Band gaps across a set of crystals of space group P3m1 that contain sulfur

We take 12 crystals of space group P3m1 that contain sulfur and compare their band gaps, calculated with HSE06 using VASP 6.6.1. The crystal structures were relaxed beforehand with rev-vdW-DF2, a different method from the one used here. No calculation is needed for the mean atomic mass, since the formula fixes it.

| crystal | mean atomic mass (u) | band gap (eV) |
|---|---|---|
| Re4Te7S | 139.17 | 0.000 |
| HfSn2SeS5 | 72.80 | 1.367 |
| WMoTe2S2 | 99.85 | 0.627 |
| PtSn2SeS5 | 74.64 | 1.271 |
| ZrHfSn2Se4S4 | 79.27 | 1.203 |
| WSn2Se4S2 | 89.03 | 0.000 |
| Ti2Sn3Se5S5 | 67.13 | 0.738 |
| TiSn2Se3S3 | 68.71 | 0.911 |
| ZrMoSn2Se4S4 | 72.39 | 0.000 |
| W3MoSe3S5 | 87.06 | 1.315 |
| MoSn3Se6S2 | 82.50 | 0.000 |
| Ti3Se5S | 63.39 | 0.000 |

There is no clear pattern between mean atomic mass and band gap across these crystals. Same mean atomic mass roughly, 72.80 u for HfSn2SeS5 and 72.39 u for ZrMoSn2Se4S4, but a clear gap in band gap, 1.367 eV against 0.000 eV.